The table gives calculated values of the minimum direct gap and effective electron mass for 18 crystals that contain tellurium. The calculations were done in GPAW with PBE+D3(BJ). A separate method, PBEsol, was used to relax the crystal structures before these calculations were made.

```
crystal        structure  minimum direct gap (eV)  electron mass (mₑ)
Al7Te10              R32                    1.493                0.81
Zn3CdTe3Se          P3m1                    0.311                0.09
In4TeSeS2             Pm                    1.181                0.26
Zn10TeSe8S            Cm                    1.020                0.11
Bi2TeO6              R-3                    2.806                0.63
Zn2TeSe             P3m1                    0.616                0.10
Zn2Cd2TeSe3         P3m1                    0.611                0.08
BeTe         zinc blende                    3.832                0.29
Mg2Cd2TeSe3         P3m1                    0.999                0.12
BeTe            wurtzite                    2.954                0.25
MgZnHgTe3           P3m1                    0.567                0.06
Be2Cd2TeSe3         P3m1                    1.189                0.14
ZnHg2Te3              C2                    0.774                0.24
Be3CdTe4              Cm                    2.118                0.39
Zn6TeSe3S2            Cm                    1.216                0.12
Mg3CdTe4              Cm                    1.835                0.15
MgZn3Te4           I-42m                    1.526                0.11
Mg2HgTe3            P3m1                    0.714                0.08
```

- The minimum direct gap ranges from 0.311 eV for Zn3CdTe3Se up to 3.832 eV for BeTe (zinc blende).
- There is a general tendency for the minimum direct gap and the effective electron mass to rise together, so a larger minimum direct gap usually comes with a larger effective electron mass.
- An exception is MgZn3Te4: its minimum direct gap is larger than that of ZnHg2Te3 (1.526 eV against 0.774 eV), yet its effective electron mass is smaller (0.11 mₑ against 0.24 mₑ).
- A further exception is BeTe (wurtzite). Its minimum direct gap is larger than that of Al7Te10 (2.954 eV compared with 1.493 eV), yet its effective electron mass (0.25 mₑ) is smaller than that of Al7Te10 (0.81 mₑ).
- The mean minimum direct gap is 2.523 eV for the 4 crystals that contain beryllium and 1.119 eV for the others.